### Fermi velocity and density of states near the Fermi level of crystals of the Cu3Au type

The table lists Fermi velocity and density of states near the Fermi level for 19 crystals of the Cu3Au type, calculated with PBE in Elk. The calculations use structures relaxed with PBEsol. Unlike the other columns, the mean atomic mass comes from the formula alone.

```
crystal  mean Fermi velocity (×10⁵ m/s)  DOS within 0.2 eV of the Fermi level (states/eV per atom)  mean atomic mass (u)
Pt3Sn                               3.1                                                        0.3                175.99
AgMo3                               6.4                                                        0.6                 98.93
YPt3                                4.1                                                        0.7                168.54
LiAl3                              12.0                                                        0.3                 21.97
ScPt3                               3.9                                                        0.7                157.55
HfIr3                               5.1                                                        0.7                188.79
ZrAl3                               7.2                                                        0.4                 43.04
Ni3Pt                               2.4                                                        1.6                 92.79
NiPd3                               2.7                                                        1.7                 94.49
Be3Ni                               8.3                                                        0.3                 21.43
Al3Ag                              13.0                                                        0.3                 47.20
InPt3                               4.0                                                        0.7                175.01
Zn3Ni                               9.2                                                        0.4                 63.71
LuAl3                               7.4                                                        0.3                 63.98
Cr3Ge                               2.4                                                        1.4                 57.15
Sc3In                               1.7                                                        1.8                 62.42
Ni3P                                2.2                                                        1.0                 51.76
FePt3                               3.1                                                        1.1                160.27
Cu3Pt                               5.1                                                        0.5                 96.43
```

Where the density of states near the Fermi level is higher, the Fermi velocity is mostly lower. AgMo3 departs from this. Its density of states near the Fermi level is higher than that of Pt3Sn (0.6 states/eV per atom against 0.3 states/eV per atom), yet its Fermi velocity is higher (6.4 ×10⁵ m/s against 3.1 ×10⁵ m/s). Of the crystals listed, Al3Ag has the highest Fermi velocity (13.0 ×10⁵ m/s) and Sc3In the lowest Fermi velocity (1.7 ×10⁵ m/s).